## Crystals that contain cadmium: shear modulus, volume per atom and elastic constant C11

This table records the shear modulus, volume per atom and elastic constant C11 obtained for 7 crystals that contain cadmium. All values were calculated with r2SCAN+D4 in VASP.

```
crystal    structure  shear modulus (GPa)  volume per atom (Å³)  C11 (GPa)
CaCd       CsCl type                 21.9                 27.52         51
CdSe     zinc blende                 14.7                 28.59         64
KCdSb         P4/nmm                 14.0                 31.67         56
CdS        rock salt                 37.2                 20.09        139
CsCdSb        P4/nmm                  9.8                 36.51         42
CdTe     zinc blende                 13.9                 34.81         53
CdH2O2         P-3m1                 26.6                  9.79        123
```

Of all entries, the volume per atom of CsCdSb was largest (36.51 Å³), and that of CdH2O2 was smallest (9.79 Å³). A larger volume per atom generally went together with a lower shear modulus. CdS was an exception when compared with CdH2O2. Its volume per atom was larger, 20.09 Å³ against 9.79 Å³, and yet its shear modulus was higher, 37.2 GPa against 26.6 GPa.